The degree of spin polarisation near the Fermi level and Fermi velocity of crystals of space group P4/mmm from calculation

This table holds calculated degree of spin polarisation near the Fermi level and Fermi velocity for 10 crystals of space group P4/mmm. The calculations used PBE and were run in FLEUR MaX-R8.1. For the structures, I used the result of a relaxation with PBEsol done before these runs. Mean atomic masses are taken from the formulas and are not calculated results.

```
crystal  degree of spin polarisation (%)  mean atomic mass (u)  mean Fermi velocity (×10⁵ m/s)
NbCrN2                              1.77                 43.23                             6.1
MnGa2Ru                            35.43                 73.86                             3.9
FeNiPt2                            51.92                126.17                             3.3
Ga2FeCo                            52.33                 63.56                             2.7
CoCu3                              56.54                 62.39                             3.8
FeCo3                              59.07                 58.16                             3.2
TiVFe2                             60.64                 52.62                             2.5
Co3Pd                              71.76                 70.80                             3.1
AlCo2Cu                            73.06                 52.10                             1.9
NiPd                               73.70                 82.56                             2.9
```

Of the crystals in the table, NiPd has the highest degree of spin polarisation near the Fermi level, at 73.70 %, and NbCrN2 has the lowest degree of spin polarisation near the Fermi level, at 1.77 %. Where the degree of spin polarisation near the Fermi level is higher, the Fermi velocity is mostly lower. FeCo3 does not follow this: its degree of spin polarisation near the Fermi level is higher than that of Ga2FeCo (59.07 % against 52.33 %), yet its Fermi velocity is higher (3.2 ×10⁵ m/s against 2.7 ×10⁵ m/s). Another exception concerns NiPd and TiVFe2: NiPd has the higher degree of spin polarisation near the Fermi level (73.70 % against 60.64 %), yet its Fermi velocity of 2.9 ×10⁵ m/s is higher than the 2.5 ×10⁵ m/s of TiVFe2.